For 10 films that contain indium, the band gap and electron affinity were calculated with VASP at the r2SCAN level. The results are given in the table. The geometries used were obtained from a preceding relaxation with PBE.

| crystal | crystal structure | film | band gap (eV) | electron affinity (eV) |
|---|---|---|---|---|
| InSb(110) | zinc blende | 11.7 Å | 0.77 | 3.978 |
| CuInS2(110) | I-42d | 9.9 Å | 0.82 | 4.400 |
| InAs(110) | zinc blende | 6.6 Å | 0.78 | 4.363 |
| InN(11-20) | wurtzite | 7.2 Å | 0.71 | 4.806 |
| InAlN2(11-20) | P3m1 | 5.0 Å | 0.97 | 4.302 |
| Al2In2SbP3(11-20) | – | 8 Å, Sb at the surface | 1.61 | 3.783 |
| AlIn2Sb2As(11-20) | P3m1 | 4.5 Å | 1.59 | 3.715 |
| AlIn4As3P2(11-20) | R3m | 4.2 Å | 2.06 | 3.527 |
| AlInAsP(11-20) | R3m | 10.3 Å | 1.20 | 4.216 |
| In2BiAs(110) | – | 10 Å, As at the surface | 0.26 | 4.503 |

- Among the crystals listed, the electron affinity is largest for InN(11-20), at 4.806 eV, and smallest for AlIn4As3P2(11-20), at 3.527 eV.
- The electron affinity and the band gap are found to change in opposite directions in most cases.
- A departure from this tendency is seen for CuInS2(110) and InSb(110). Although the electron affinity of CuInS2(110) (4.400 eV) is larger than that of InSb(110) (3.978 eV), its band gap is larger, at 0.82 eV against 0.77 eV.
- When the crystals are divided according to whether they contain aluminium, mean electron affinities of 3.909 eV (for the 5 that do) and 4.410 eV (for the others) are found.